The table lists 11 point defects in crystals that contain nitrogen with their outward shift of the neighbours and maximum shift of a host atom, calculated with LDA in Quantum ESPRESSO.

```
crystal    crystal structure                                               defect  mean outward shift of neighbours (Å)  max. shift of a host atom (Å)
Ga4P3N                  Amm2                          N vacancy, cell of 31 atoms                                 0.165                          0.370
Y2Sc3N5                 C2/m   N vacancy (next to 2 Sc and 4 Y), cell of 29 atoms                                 0.070                          0.119
ZrTiN2                P4/mmm                  Zr-on-Ti antisite, cell of 32 atoms                                 0.054                          0.055
Ti3WN4                 P-3m1           N vacancy (next to 6 Ti), cell of 31 atoms                                 0.041                          0.046
ScAlInN3                P3m1  N vacancy (next to 3 Al and 3 In), cell of 23 atoms                                 0.033                          0.142
Ge3N4                 P6_3/m                         Ge vacancy, cell of 27 atoms                                 0.008                          0.200
TaMoN2                 P-3m1                  Ta-on-Mo antisite, cell of 36 atoms                                -0.001                          0.033
Ti4CN3                  Pmmm      C-on-N antisite (site 1 of 2), cell of 32 atoms                                -0.009                          0.020
YScInN3                 P3m1                  Sc-on-In antisite, cell of 24 atoms                                -0.046                          0.057
Sc2AlN3                 C2/m    Al-on-Sc antisite (site 1 of 2), cell of 36 atoms                                -0.068                          0.092
AlGaIn4N6               P3m1            N vacancy (site 2 of 6), cell of 35 atoms                                -0.104                          0.150
```

The N vacancy in Ga4P3N has the largest outward shift of the neighbours (0.165 Å) and the N vacancy in AlGaIn4N6 the smallest outward shift of the neighbours (-0.104 Å). No clear relation between the outward shift of the neighbours and the maximum shift of a host atom is seen in this table. Averaged over the 3 crystals that contain aluminium, the outward shift of the neighbours is -0.046 Å. Over the remaining crystals it is 0.035 Å.